# Sheets that contain cadmium: ionisation energy, mean nearest-neighbour distance, minimum direct gap and electron affinity

These are my r2SCAN+D3(BJ) results from VASP 6.6.1 for 11 sheets that contain cadmium, listing the ionisation energy, mean nearest-neighbour distance, minimum direct gap and electron affinity of each.

```
crystal	form	ionisation energy (eV)	mean nearest-neighbour distance (Å)	minimum direct gap (eV)	electron affinity (eV)
CdGeBr6	single layer	7.29	2.53	1.91	5.38
CdMoTeO6	2 layers	8.30	1.86	3.57	4.84
CdPSe3	2 layers	5.90	2.32	2.08	4.15
Cd2I3Cl	2 layers	6.63	2.87	2.54	4.09
CdCl2	turned 180°, Cl over Cd	8.34	2.64	4.45	3.89
CdBr2	turned 180°, Br over a deeper Br	7.58	2.79	3.72	3.86
CdI2	4 layers	6.60	3.00	2.93	3.83
MgCd2Cl6	2 layers	8.31	2.54	4.73	3.63
Cd3Br4Cl2	single layer	7.74	2.71	4.16	3.62
ZnCdBr2Cl2	single layer	7.57	2.56	4.31	3.34
Zn3CdCl8	single layer	8.16	2.48	5.10	3.06
```

I get the largest mean nearest-neighbour distance for CdI2, 3.00 Å, and the smallest mean nearest-neighbour distance for CdMoTeO6, 1.86 Å. I can't see any clear relation between the electron affinity and the mean nearest-neighbour distance in this table. The electron affinity of CdPSe3 (4.15 eV) is very close to that of Cd2I3Cl (4.09 eV). Their mean nearest-neighbour distance is not: I get 2.32 Å and 2.87 Å.